## Calculated density of states near the Fermi level and work function for films that contain carbon

For 14 films that contain carbon, the density of states near the Fermi level and work function were computed at the PBE level with CP2K. The values are given in the table. The geometries were taken from an earlier relaxation with PBEsol.

```
crystal         crystal structure    film  DOS within 0.2 eV of the Fermi level (states/eV per atom)  work function (eV)
Hf5C2N3(110)               I4/mmm   9.1 Å                                                      0.194                2.72
TiMoC(11-20)                 P3m1   4.5 Å                                                      0.816                3.46
Hf2TaC3(001)               I4/mmm  13.6 Å                                                      0.177                3.48
Ta2C(10-10)             CdI2 type  13.4 Å                                                      0.629                3.66
Nb4C3(11-20)                  R3m   7.8 Å                                                      0.706                3.69
HfNbCN(11-20)                 R3m   4.8 Å                                                      0.420                3.72
TiNbC2(11-20)                R-3m   6.2 Å                                                      0.549                3.88
TaVC2(110)                 P4/mmm   8.6 Å                                                      0.555                3.94
NbC(11-20)               P6_3/mmc   6.2 Å                                                      0.436                3.98
Nb4V2C3N3(100)               C2/m   4.6 Å                                                      0.537                4.12
TiTa2C3(10-10)              P-3m1  10.8 Å                                                      0.307                4.40
LuNi2B2C(100)              I4/mmm   3.4 Å                                                      0.513                4.41
Si3GeC2(100)                I-4m2   6.5 Å                                                      0.196                4.63
Ta3CN2(010)                  Imm2   4.5 Å                                                      0.948                4.71
```

The density of states near the Fermi level and the work function did not follow each other in any evident way. A close match in density of states near the Fermi level between Hf5C2N3(110) (0.194 states/eV per atom) and Si3GeC2(100) (0.196 states/eV per atom) was not reflected in the work function, which was 2.72 eV and 4.63 eV, respectively.